The table lists shear modulus, static permittivity and elastic constant C13 for 7 crystals that contain tin. All values were obtained from PBEsol calculations in the unnamed plane-wave code.

| crystal | structure | shear modulus (GPa) | static relative permittivity | C13 (GPa) |
|---|---|---|---|---|
| Ba3Ti2SnO9 | P-3m1 | 107.7 | 159.77 | 94.5 |
| Ba3ZrSn2O9 | P-3m1 | 95.5 | 26.01 | 95.5 |
| Si13Sn | R3 | 57.3 | 14.12 | 42.5 |
| Mg2GeSnP4 | I-4 | 28.0 | 12.12 | 53.7 |
| Si7SnC8 | P3m1 | 162.4 | 11.05 | 60.3 |
| MgSnO3 | R-3 | 77.9 | 10.66 | 81.8 |
| Na2BeSnS4 | I-4 | 12.3 | 9.01 | 30.9 |

A higher shear modulus mostly goes with a higher elastic constant C13, though not in every case. An exception is Si7SnC8, whose shear modulus of 162.4 GPa exceeds that of Ba3ZrSn2O9 (95.5 GPa), yet whose elastic constant C13 (60.3 GPa) is lower than that of Ba3ZrSn2O9 (95.5 GPa). The highest elastic constant C13 in the table belongs to Ba3ZrSn2O9 (95.5 GPa), the lowest to Na2BeSnS4 (30.9 GPa). A mean elastic constant C13 of 90.6 GPa is found for the 3 crystals that contain oxygen. The remaining crystals average 46.9 GPa.